Density and volume per atom across crystals of space group P-3m1 that contain lead

The table lists 9 crystals of space group P-3m1 that contain lead with their density and volume per atom. I calculated all values with PBEsol in VASP.

```
crystal,density (g/cm³),volume per atom (Å³)
CdPb2Te3,8.07,31.185
Sn2PbSe3,6.99,26.968
Cs3CdPb2F9,5.87,20.663
CdPb2S3,7.31,23.586
Pb3SO2,9.61,19.747
ZnPb2SeS2,7.53,22.906
Ge2Pb,6.84,28.533
CdPb2Se3,8.04,26.285
In6Au2Pb,9.23,25.794
```

The volume per atom is largest for CdPb2Te3 and smallest for Pb3SO2, at 31.185 Å³ and 19.747 Å³ respectively. In this table, the density and the volume per atom show no clear relation. I compute density as mean atomic mass over volume per atom, in u per Å³, and convert to g/cm³ with a factor of 1.6605. The series CdPb2S3 23.586 Å³, CdPb2Se3 26.285 Å³, CdPb2Te3 31.185 Å³ varies a single element down its group. The volume per atom rises throughout.